The table lists 10 crystals that contain oxygen with their effective electron mass and minimum direct gap. We calculated these values with PBE+D3(BJ), using CP2K. The crystal structures were relaxed beforehand with r2SCAN. The calculations do not produce the mean atomic mass. We obtain it from the formula of each crystal.

| crystal | structure | mean atomic mass (u) | electron mass (mₑ) | minimum direct gap (eV) |
|---|---|---|---|---|
| In2Ge2O7 | Fd-3m | 44 | 0.19 | 1.5 |
| Sr2MgPb2O7 | P-42_1m | 60 | 0.38 | 1.6 |
| Na2BiSbO6 | R3 | 47 | 0.42 | 1.8 |
| Sr2MgSn2O7 | P-42_1m | 46 | 0.40 | 2.5 |
| MgAlInO4 | Imma | 33 | 0.30 | 2.7 |
| Mg2Ge3O8 | C2/m | 30 | 0.32 | 3.5 |
| Si3GeSeN4O | P1 | 31 | 0.71 | 3.7 |
| MgSiO3 | P2_1/c | 20 | 0.42 | 4.9 |
| Na2H3CO4F | P2_1/m | 13 | 0.59 | 5.3 |
| SiO2 | P6_222 | 20 | 0.53 | 5.9 |

A larger effective electron mass usually goes with a larger minimum direct gap in this set. The trend does not hold for Na2BiSbO6 and Mg2Ge3O8. Na2BiSbO6 has an effective electron mass of 0.42 mₑ, which is larger than the 0.32 mₑ of Mg2Ge3O8. Its minimum direct gap of 1.8 eV is still smaller than the 3.5 eV of Mg2Ge3O8. The comparison of Sr2MgPb2O7 with MgAlInO4 gives another counterexample. For Sr2MgPb2O7, the effective electron mass is 0.38 mₑ, and for MgAlInO4, it is 0.30 mₑ. Despite the larger effective electron mass, Sr2MgPb2O7 has a minimum direct gap of 1.6 eV, which is smaller than the 2.7 eV of MgAlInO4. The effective electron mass reaches its maximum of 0.71 mₑ for Si3GeSeN4O. Its minimum, 0.19 mₑ, belongs to In2Ge2O7. The 3 crystals that contain silicon have a mean effective electron mass of 0.55 mₑ. The remaining crystals average 0.37 mₑ.